The table below lists the substitution energy, gap between filled and empty levels, change in volume per atom and distance to the site's neighbours of 10 sodium-doped crystals, calculated with PBE in VASP 6.6.1.

| crystal | crystal structure | defect | substitution energy (eV) | gap between filled and empty levels (eV) | change in volume (%) | mean distance to neighbours (Å) |
|---|---|---|---|---|---|---|
| Mg2Al3GaO8 | C2/m | Na-doped, cell of 28 atoms | 4.87 | 0.0 | 1.65 | 2.18 |
| MgAl2O4 | spinel | Na-doped, cell of 28 atoms | 4.77 | 0.0 | 2.29 | 2.10 |
| Mg4SiGeO8 | Ima2 | Na-doped, cell of 28 atoms | 4.41 | 0.0 | 2.01 | 2.22 |
| MgZnCd2Se4 | I-4 | Na-doped, cell of 32 atoms | 1.84 | 0.0 | 1.20 | 2.78 |
| LiCuO | I4/mmm | Na-doped, cell of 36 atoms | 1.01 | 1.5 | 2.76 | 2.28 |
| Li3PO4 | Pmn2_1 | Na-doped, cell of 32 atoms | 0.73 | 5.7 | 2.91 | 2.26 |
| LiNbO3 | R3c | Na-doped, cell of 40 atoms | 0.70 | 3.5 | 2.14 | 2.33 |
| K2MgZnF6 | Fm-3m | Na-doped, cell of 30 atoms | 0.54 | 5.4 | -1.03 | 2.85 |
| RbKH2 | R-3m | Na-doped, cell of 28 atoms | 0.33 | 3.1 | -2.72 | 2.72 |
| K2TaNbO6 | Fm-3m | Na-doped, cell of 30 atoms | 0.14 | 1.8 | -0.62 | 2.83 |

If you separate the 3 crystals that contain lithium from the others, the mean gap between filled and empty levels comes to 3.6 eV for them and 1.5 eV for the rest. As a rule, a higher substitution energy goes with a smaller gap between filled and empty levels in this table, with some exceptions. Na-doped Li3PO4 and Na-doped K2TaNbO6 go against this. The substitution energy of Na-doped Li3PO4 is higher (0.73 eV against 0.14 eV), but its gap between filled and empty levels is larger than that of Na-doped K2TaNbO6 (5.7 eV against 1.8 eV).